I calculated the density of states near the Fermi level and work function of 13 films that contain aluminium with PBE in VASP and list the results in the table below. The structures used here had been relaxed beforehand with PBEsol, a different method.

```
crystal         crystal structure                     film  DOS within 0.2 eV of the Fermi level (states/eV per atom)  work function (eV)
AlCu(11-20)               WC type                   13.8 Å                                                       0.25               4.109
AlAgAu(11-20)                 R3m                    7.4 Å                                                       0.31               4.426
BaAl4(100)                 I4/mmm                   13.6 Å                                                       0.36               3.434
Al2Ni3Sn(110)                   –  12 Å, Sn at the surface                                                       0.50               4.151
AlGaNiRu(110)                P4mm                    8.4 Å                                                       0.54               4.766
Al2Ni3Pt(110)                   –  12 Å, Pt at the surface                                                       0.61               5.138
Al3Ir5W2(110)                   –   11 Å, W at the surface                                                       0.66               4.885
TiAlRu2(110)               P4/mmm                   10.7 Å                                                       0.67               4.610
Al2NiAg(11-20)               R-3m                    4.2 Å                                                       0.71               4.392
TiAl(010)                    C2/m                   13.2 Å                                                       0.74               3.456
V2Al5(100)                 P4/mbm                   13.4 Å                                                       0.87               4.163
AlFe(110)               CsCl type                    4.0 Å                                                       1.01               4.393
AlFeCo2(110)              Heusler                    4.0 Å                                                       1.02               4.684
```

Sorting the crystals by work function reveals no clear pattern in the density of states near the Fermi level. Although the work function of AlAgAu(11-20) (4.426 eV) is close to that of Al2NiAg(11-20) (4.392 eV), their densities of states near the Fermi level differ markedly, at 0.31 states/eV per atom and 0.71 states/eV per atom. Of all entries, Al2Ni3Pt(110) has the largest work function (5.138 eV) and BaAl4(100) the smallest (3.434 eV).